**Data set on crystals that contain sulfur, with volume per atom, density and shear modulus**

PET-MAD-S 1.6 calculations in UPET 0.3.1 gave the volume per atom, density and shear modulus listed here for 13 crystals that contain sulfur.

| crystal | structure | volume per atom (Å³) | density (g/cm³) | shear modulus (GPa) |
|---|---|---|---|---|
| ZnCu2SnSe2S2 | C2 | 21.46 | 5.158 | 27.2 |
| Cs4Hg2TeS3 | Pm | 40.18 | 4.780 | 3.7 |
| BaSeS | Cc | 31.77 | 4.327 | 12.3 |
| ZrZn2Cu4GeS8 | Amm2 | 19.19 | 4.356 | 24.8 |
| TiZnCu2S4 | I-42m | 18.82 | 4.065 | 21.0 |
| ZrZnCu2Se3S | P1 | 22.16 | 5.176 | 17.0 |
| MgPbS2 | P4/mmm | 22.91 | 5.357 | 34.1 |
| Mg5Cd3S8 | P222 | 23.63 | 3.141 | 18.9 |
| Ag3Te2C3SN3 | Cm | 27.14 | 3.513 | 5.0 |
| Nb2S5 | Pbam | 27.53 | 2.982 | 9.9 |
| Zr2Se3S | P2_1 | 23.15 | 5.397 | 30.0 |
| ZnHg2TeS2 | Imm2 | 26.63 | 6.841 | 17.1 |
| Pb5Te4S | I4/mmm | 33.50 | 7.824 | 20.3 |

The shear modulus ranged from 3.7 GPa for Cs4Hg2TeS3 to 34.1 GPa for MgPbS2. A tendency showed between volume per atom and shear modulus: as one rose, the other mostly fell. The comparison of MgPbS2 with TiZnCu2S4 ran the other way. With 22.91 Å³ against 18.82 Å³, MgPbS2 had the larger volume per atom, yet its shear modulus of 34.1 GPa was higher than the 21.0 GPa of TiZnCu2S4. The 4 crystals that contain tellurium had a mean shear modulus of 11.5 GPa, the others one of 21.7 GPa.